Below are the distance to the site's neighbours and maximum atomic spin moment of 18 point defects in crystals that contain oxygen, obtained from r2SCAN+D3(BJ) calculations in the unnamed code.

```json
[
  {"crystal": "LuYO2F2", "crystal structure": "R3m", "defect": "Se-doped, cell of 24 atoms", "mean distance to neighbours (Å)": 3.052, "max. spin moment of an atom (μB)": 0.52},
  {"crystal": "SrMoO4", "crystal structure": "I4_1/a", "defect": "K-doped, cell of 48 atoms", "mean distance to neighbours (Å)": 2.682, "max. spin moment of an atom (μB)": 0.06},
  {"crystal": "SiO2", "crystal structure": "C2/c", "defect": "Br-doped, cell of 36 atoms", "mean distance to neighbours (Å)": 2.541, "max. spin moment of an atom (μB)": 0.14},
  {"crystal": "Y2O3", "crystal structure": "P-3m1", "defect": "Ti-doped, cell of 45 atoms", "mean distance to neighbours (Å)": 2.358, "max. spin moment of an atom (μB)": 0.75},
  {"crystal": "MgGeO3", "crystal structure": "R-3", "defect": "Au-doped, cell of 40 atoms", "mean distance to neighbours (Å)": 2.268, "max. spin moment of an atom (μB)": 0.50},
  {"crystal": "Li2O", "crystal structure": "antifluorite", "defect": "P-doped, cell of 48 atoms", "mean distance to neighbours (Å)": 2.254, "max. spin moment of an atom (μB)": 0.40},
  {"crystal": "MgAl2O4", "crystal structure": "Cmcm", "defect": "P-doped, cell of 70 atoms", "mean distance to neighbours (Å)": 2.241, "max. spin moment of an atom (μB)": 0.41},
  {"crystal": "Mg3Zn5O8", "crystal structure": "Cm", "defect": "Ag-doped, cell of 32 atoms", "mean distance to neighbours (Å)": 2.199, "max. spin moment of an atom (μB)": 0.30},
  {"crystal": "YAlO3", "crystal structure": "R32", "defect": "Zn-doped, cell of 40 atoms", "mean distance to neighbours (Å)": 2.185, "max. spin moment of an atom (μB)": 0.10},
  {"crystal": "MgO", "crystal structure": "rock salt", "defect": "V-doped, cell of 54 atoms", "mean distance to neighbours (Å)": 2.130, "max. spin moment of an atom (μB)": 2.36},
  {"crystal": "Sr2LaRuO6", "crystal structure": "R-3", "defect": "Sc-doped, cell of 40 atoms", "mean distance to neighbours (Å)": 2.127, "max. spin moment of an atom (μB)": 1.64},
  {"crystal": "K3TaO8", "crystal structure": "I-42m", "defect": "Hf-doped, cell of 48 atoms", "mean distance to neighbours (Å)": 2.107, "max. spin moment of an atom (μB)": 0.10},
  {"crystal": "LiTaO3", "crystal structure": "R3c", "defect": "Sc-doped, cell of 70 atoms", "mean distance to neighbours (Å)": 2.071, "max. spin moment of an atom (μB)": 0.52},
  {"crystal": "TiO2", "crystal structure": "I4_1/amd", "defect": "Ag-doped, cell of 30 atoms", "mean distance to neighbours (Å)": 2.037, "max. spin moment of an atom (μB)": 0.36},
  {"crystal": "Ba2ZnMoO6", "crystal structure": "Fm-3m", "defect": "N-doped, cell of 40 atoms", "mean distance to neighbours (Å)": 1.916, "max. spin moment of an atom (μB)": 0.28},
  {"crystal": "Ta2O5", "crystal structure": "Cmmm", "defect": "10% H", "mean distance to neighbours (Å)": 1.908, "max. spin moment of an atom (μB)": 0.17},
  {"crystal": "Cu4O3", "crystal structure": "I4_1/amd", "defect": "16.7% N", "mean distance to neighbours (Å)": 1.865, "max. spin moment of an atom (μB)": 0.34},
  {"crystal": "HfSiO4", "crystal structure": "I4_1/amd", "defect": "Ru-doped, cell of 48 atoms", "mean distance to neighbours (Å)": 1.847, "max. spin moment of an atom (μB)": 1.06}
]
```

No consistent trend links the distance to the site's neighbours to the maximum atomic spin moment here. Averaged over the 3 crystals that contain yttrium, the distance to the site's neighbours is 2.532 Å, against 2.146 Å for the rest.